### Bulk modulus, elastic constant C33 and density of crystals that contain oxygen

We ran PET-OMat-S calculations in UPET 0.3.1 for 10 crystals that contain oxygen and report their bulk modulus, elastic constant C33 and density in the following table.

| crystal | structure | bulk modulus (GPa) | C33 (GPa) | density (g/cm³) |
|---|---|---|---|---|
| CdSnSeO2 | P4/mmm | 80.63 | 84 | 6.21 |
| CdBi2O6 | P-31m | 89.12 | 95 | 7.74 |
| MgCd3Cu2O6 | P31m | 96.58 | 150 | 5.62 |
| SrCaCo2O4 | P4/mmm | 99.67 | 170 | 4.90 |
| Li2TiZnO4 | P-6m2 | 112.57 | 179 | 3.67 |
| Li2NiCuO4 | I-4m2 | 120.93 | 170 | 4.80 |
| KGdMo2O6 | P4/mmm | 158.23 | 345 | 6.12 |
| HfTi2MnO6 | R3 | 172.21 | 237 | 6.15 |
| ZrO2 | P4_2/mnm | 195.00 | 429 | 5.21 |
| SiO2 | rutile | 265.51 | 688 | 4.13 |

The highest elastic constant C33 belongs to SiO2, at 688 GPa. The lowest belongs to CdSnSeO2, at 84 GPa. In most cases, the crystal with the higher elastic constant C33 also has the higher bulk modulus. Compare Li2TiZnO4 and Li2NiCuO4: Li2TiZnO4 has a higher elastic constant C33, 179 GPa against 170 GPa, and still its bulk modulus of 112.57 GPa is lower than the 120.93 GPa of Li2NiCuO4. Averaged over the 3 crystals that contain cadmium, the elastic constant C33 is 110 GPa. For the rest it is 317 GPa.